# Table of maximum atomic spin moment and band gap, crystals that contain potassium

The table lists 8 crystals that contain potassium with their maximum atomic spin moment and band gap, calculated with PW91 in SIESTA. Relaxation of the structures had been done with PBEsol in advance.

```
crystal  structure  max. spin moment of an atom (μB)  band gap (eV)
KNaMnF4       I4mm                              4.49            2.0
KMnAgS2      I-4m2                              4.29            0.8
KMnAuS2      I-4m2                              4.26            0.5
KNaFeF4       I4mm                              3.55            0.5
KLiMnS2      I-4m2                              4.27            0.5
K4IrO4        I4/m                              1.57            0.4
KMnCuS2      I-4m2                              4.14            0.4
KCo2Se2     I4/mmm                              0.90            0.0
```

A larger maximum atomic spin moment tends to go with a larger band gap, though not in every case. KMnCuS2 and KNaFeF4 run against this. KMnCuS2 has the larger maximum atomic spin moment (4.14 μB against 3.55 μB), but its band gap, 0.4 eV, is smaller than the 0.5 eV of KNaFeF4. Averaged over the 5 crystals that contain manganese, the band gap is 0.8 eV. Over the remaining crystals it is 0.3 eV.

Measured band gaps are usually larger than those calculated with PW91.